**Computed values of substitution energy and maximum gap near the Fermi level for cadmium-doped crystals**

Listed here are 10 cadmium-doped crystals together with their substitution energy and maximum gap near the Fermi level, each value having been calculated at the PBE level in VASP.

| crystal | crystal structure | defect | substitution energy (eV) | max. gap near the Fermi level (eV) |
|---|---|---|---|---|
| Sc2GaInN4 | I4/mmm | Cd-doped, cell of 32 atoms | 1.7 | 0.3 |
| Ga2InN3 | R3 | Cd-doped, cell of 24 atoms | 2.2 | 0.6 |
| NaMnO2 | P2/c | Cd-doped, cell of 32 atoms | 2.8 | 0.8 |
| MnS | R-3m | Cd-doped, cell of 28 atoms | 0.4 | 0.8 |
| AlAgSe2 | I2_12_12_1 | Cd-doped, −1.5% biaxial strain in the (100) plane, cell of 32 atoms | 0.6 | 1.0 |
| Tl2PdCl4 | P4/mmm | Cd-doped, cell of 28 atoms | 1.0 | 1.1 |
| Al3As2P | Cm | Cd-doped, cell of 36 atoms | 1.7 | 1.5 |
| ZnS | P6_3mc | Cd-doped, cell of 32 atoms | 0.5 | 1.9 |
| ZnSb2O4 | P4_2/mbc | Cd-doped, cell of 28 atoms | 0.8 | 2.7 |
| AlF3 | Cmcm | Cd-doped, cell of 24 atoms | 9.1 | 6.4 |

At the upper end of the range of maximum gaps near the Fermi level stands Cd-doped AlF3 with 6.4 eV, and at the lower end Cd-doped Sc2GaInN4 with 0.3 eV. The values of the maximum gap near the Fermi level and the substitution energy vary independently of each other in this table, as far as can be seen. Averaged over the 3 crystals that contain aluminium, the maximum gap near the Fermi level is 3.0 eV. For the remaining crystals the average is 1.2 eV.

The energies listed refer to neutral defects and to exchange of atoms with the pure elements.